Films with (110) faces that contain scandium: calculated surface energy and mean nearest-neighbour distance

Listed below are 6 films with (110) faces that contain scandium, each with its surface energy and mean nearest-neighbour distance as calculated with MACE-MPA-0 in MACE 0.3.16.

```
crystal,crystal structure,film,surface energy (J/m²),mean nearest-neighbour distance (Å)
MgSc(110),CsCl type,10.1 Å,0.98,3.0875
ScZrCu2(110),P4/mmm,4.5 Å,1.27,2.6862
ScTaGe4(110),F222,6.6 Å,1.29,2.6003
ScVSi4(110),F222,4.2 Å,1.33,2.4389
Y2Sc3N5(110),I4/mmm,7.0 Å,1.07,2.2313
Sc2AlN3(110),I4/mmm,8.8 Å,1.00,2.0858
```

In this table the surface energy and the mean nearest-neighbour distance show no clear relation. Between MgSc(110) and ScVSi4(110) lies the full spread in surface energy, from 0.98 J/m² to 1.33 J/m².